Each row of the table belongs to one of 16 crystals of four elements and shows its mean nearest-neighbour distance, longitudinal speed of sound and Debye temperature, as MACE 0.3.16 calculates them with MACE-MPA-0.

```
crystal     structure  mean nearest-neighbour distance (Å)  longitudinal speed of sound (km/s)  elastic Debye temperature (K)
Ba4SnPbO8        P2/m                                2.330                                 4.3                         288.02
AlGa3Sb3As       P3m1                                2.609                                 4.2                         252.60
TiGe3N4O2          P1                                1.812                                 5.0                         412.91
Sc5MnAl2C2     I4/mmm                                2.345                                 7.5                         589.57
Lu2ScTaO7        Ama2                                2.051                                 5.6                         461.31
Ca2ScNbO6        Pmm2                                2.028                                 5.9                         425.61
FeMoSbP          P3m1                                2.420                                 4.9                         351.34
ZrNbCN         P4/mmm                                2.262                                 8.1                         642.98
HfTi2NbO8          P2                                1.983                                 6.1                         370.75
Y2AlInO6           R3                                2.041                                 6.8                         500.94
AlGaMo4C2       P-6m2                                2.275                                 6.2                         470.50
TiGe3As4O2         P1                                2.088                                 3.2                         215.78
GdV2BiO8        I-4m2                                1.852                                 5.3                         340.77
In6As3P2N        P31m                                2.447                                 4.2                         236.37
Mg3CdTe3Se       Pmm2                                2.721                                 3.6                         184.43
Ba2RuSnO6       Fm-3m                                2.228                                 5.7                         433.08
```

The Debye temperature ranges from 184.43 K for Mg3CdTe3Se to 642.98 K for ZrNbCN. Crystals with a higher Debye temperature mostly have a higher longitudinal speed of sound as well. Lu2ScTaO7 runs against this tendency: its Debye temperature is higher than that of HfTi2NbO8 (461.31 K against 370.75 K), yet its longitudinal speed of sound is lower (5.6 km/s against 6.1 km/s).